## Values of effective electron mass, band gap, formation energy and volume per atom across crystals that contain hafnium

Calculations with r2SCAN in VASP give the effective electron mass, band gap, formation energy and volume per atom of 6 crystals that contain hafnium, collected in the table.

| crystal | structure | electron mass (mₑ) | band gap (eV) | formation energy (eV/atom) | volume per atom (Å³) |
|---|---|---|---|---|---|
| Zr3HfO8 | P-42m | 0.87 | 4.68 | −3.80 | 11.214 |
| Ba2SrHfTi2O9 | Cmmm | 0.75 | 2.57 | −3.55 | 13.099 |
| HfGeO4 | Cmmm | 0.36 | 2.24 | −2.80 | 10.924 |
| Mg2ZrHfO6 | P4/mmm | 0.30 | 1.38 | −2.83 | 13.393 |
| ZrHfSe4 | P2_1/m | 0.38 | 0.94 | −1.47 | 23.352 |
| HfNbO4 | C2/m | 1.46 | 0.30 | −3.28 | 13.761 |

With 4.68 eV, Zr3HfO8 shows the largest band gap. HfNbO4 shows the smallest, with 0.30 eV. Crystals with a larger band gap tend to have a smaller volume per atom. Zr3HfO8 departs from this trend: its band gap of 4.68 eV exceeds the 2.24 eV of HfGeO4, yet its volume per atom of 11.214 Å³ is larger than the 10.924 Å³ of HfGeO4.